**Calculated lattice parameters c for crystals of space group R-3c that contain oxygen**

For 11 crystals of space group R-3c that contain oxygen, the lattice parameters c given here come from PBE+D3 calculations run in CP2K. Values of mean atomic mass come from the chemical formula rather than from the calculations.

| crystal | c (Å) | mean atomic mass (u) |
|---|---|---|
| Al2O3 | 13.051 | 20.4 |
| CdCO3 | 16.429 | 34.5 |
| NaNO3 | 16.670 | 17.0 |
| ZnCO3 | 15.121 | 25.1 |
| AgNO3 | 16.945 | 34.0 |
| LaGaO3 | 13.412 | 51.3 |
| SO3 | 11.454 | 20.0 |
| MgCO3 | 15.228 | 16.9 |
| LaAlO3 | 13.132 | 42.8 |
| LiNO3 | 15.171 | 13.8 |
| In2O3 | 14.699 | 55.5 |

AgNO3 has the largest lattice parameter c in the table (16.945 Å), and SO3 has the smallest lattice parameter c (11.454 Å). No clear link between lattice parameter c and mean atomic mass appears among these crystals. The mean lattice parameter c is 16.262 Å for the 3 crystals that contain nitrogen and 14.066 Å for all others. The lattice parameter c barely separates Al2O3 (13.051 Å) from LaAlO3 (13.132 Å). The mean atomic mass does: 20.4 u against 42.8 u.